Calculations with GPAW 26.7.0 at the PW91 level supply the minimum direct gaps of the 9 crystals that contain indium assembled in the table. The structures had been optimised beforehand with PBE, a different method from that of the present calculations. Mean atomic masses are included for reference and follow from the formulas rather than from any calculation.

| crystal | structure | mean atomic mass (u) | minimum direct gap (eV) |
|---|---|---|---|
| CsInSO | Pmm2 | 73.9 | 0.48 |
| Ga3InO6 | Cm | 42.0 | 1.68 |
| Ga2InP3 | P3m1 | 57.9 | 0.77 |
| GaInN2 | Pmn2_1 | 53.1 | 0.33 |
| GaInAsP | Pmc2_1 | 72.6 | 0.29 |
| InGe2SbTe5 | Cm | 113.3 | 0.41 |
| Ga5InAs3P3 | P31m | 65.1 | 0.35 |
| Y2ScInN4 | I-4m2 | 49.2 | 0.87 |
| In2Ge2O7 | C2/m | 44.3 | 1.77 |

GaInAsP has the smallest minimum direct gap in the table, 0.29 eV, whereas that of In2Ge2O7, 1.77 eV, is the largest. Taken together, the entries show the minimum direct gap falling as the mean atomic mass grows in most cases, so that a higher mean atomic mass mostly goes with a smaller minimum direct gap. One pair that goes against it is CsInSO and GaInN2. Although CsInSO has the higher mean atomic mass, 73.9 u compared with 53.1 u, its minimum direct gap of 0.48 eV is larger than the 0.33 eV of GaInN2. The comparison of InGe2SbTe5 with GaInAsP also breaks the pattern: with 113.3 u against 72.6 u, InGe2SbTe5 has the higher mean atomic mass of the two, while its minimum direct gap (0.41 eV) is larger than that of GaInAsP (0.29 eV). For the 3 crystals that contain oxygen, the mean minimum direct gap comes to 1.31 eV, and for the remaining crystals to 0.50 eV.

Whether all of these crystals can be made is not something calculations of this kind can settle, and some of them exist only on paper.